# Films with (11-20) faces: ionisation energy and electron affinity

We calculated the ionisation energy and electron affinity of 13 films with (11-20) faces. The method was HSE06, and the program was VASP 6.6.1. The geometries used here come from an earlier relaxation with PBE.

| crystal | crystal structure | film | ionisation energy (eV) | electron affinity (eV) |
|---|---|---|---|---|
| KCaCO3F(11-20) | P-6m2 | 5.2 Å | 6.87 | 1.474 |
| SrZn2As2(11-20) | P-3m1 | 8.5 Å | 4.26 | 2.786 |
| HgCdSe2(11-20) | P3m1 | 4.4 Å | 6.26 | 3.730 |
| ZnO(11-20) | wurtzite | 9.9 Å | 7.24 | 4.414 |
| AlGa2SbP2(11-20) | P3m1 | 4.1 Å | 5.91 | 3.398 |
| GeSn2Te2Se(11-20) | P3m1 | 6.5 Å | 4.96 | 4.048 |
| MgCd2O3(11-20) | P3m1 | 7.0 Å | 6.46 | 4.151 |
| InBPN(11-20) | R3m | 5.1 Å | 5.38 | 4.734 |
| Mg2GeSe3(11-20) | P-3m1 | 3.9 Å | 6.30 | 3.344 |
| AlIn2As3(11-20) | P3m1 | 6.4 Å | 5.50 | 4.408 |
| NaCuCl2(11-20) | P3m1 | 8.1 Å | 5.89 | 2.147 |
| GaInSb2(11-20) | P3m1 | 6.8 Å | 5.29 | 4.189 |
| ZnTe(11-20) | wurtzite | 8.7 Å | 5.91 | 3.053 |

No clear trend links the ionisation energy to the electron affinity here. The 3 crystals that contain indium have a mean electron affinity of 4.444 eV. For the others, the mean is 3.254 eV. Of all crystals listed, InBPN(11-20) has the largest electron affinity (4.734 eV). KCaCO3F(11-20) has the smallest electron affinity (1.474 eV).